This entry collects calculated values of the defect formation energy, maximum shift of a host atom and outward shift of the neighbours for 11 hafnium vacancies. All calculations were carried out in GPAW at the PBE level.

```
crystal	crystal structure	defect	defect formation energy (eV)	max. shift of a host atom (Å)	mean outward shift of neighbours (Å)
Hf5Ga3	P6_3/mcm	Hf vacancy (15-fold site), cell of 31 atoms	2.727	0.33	-0.01
HfB2	P6/mmm	Hf vacancy, cell of 23 atoms	2.314	0.02	-0.01
Hf2S	P6_3/mmc	Hf vacancy, cell of 23 atoms	1.272	0.06	0.00
ZrHfGe2S2	P4mm	Hf vacancy, cell of 23 atoms	2.969	0.11	0.01
HfSeS	–	Hf vacancy (next to 4 S and 2 Se), sheet, cell of 35 atoms	8.184	0.19	0.04
HfTa2C3	P-3m1	Hf vacancy, cell of 23 atoms	5.957	0.09	0.06
HfNbC2	Pmmn	Hf vacancy, cell of 31 atoms	6.640	0.11	0.06
ZrHf3C4	R-3m	Hf vacancy (site 1 of 2), cell of 31 atoms	9.488	0.09	0.09
ZrHf3O8	I-42m	Hf vacancy (site 1 of 2), cell of 23 atoms	15.940	0.18	0.13
HfC	P6_3mc	Hf vacancy (site 1 of 2), cell of 31 atoms	7.872	0.23	0.15
HfO2	–	Hf vacancy, sheet, cell of 35 atoms	16.067	0.21	0.21
```

Crystals with a larger outward shift of the neighbours tend, on the whole, to have a higher defect formation energy as well. An exception is the Hf vacancy in HfC compared with the Hf vacancy in ZrHf3C4: its outward shift of the neighbours is larger, 0.15 Å against 0.09 Å, yet its defect formation energy, 7.872 eV, is lower than the 9.488 eV of the Hf vacancy in ZrHf3C4. The defect formation energy ranges from 1.272 eV for the Hf vacancy in Hf2S to 16.067 eV for the Hf vacancy in HfO2.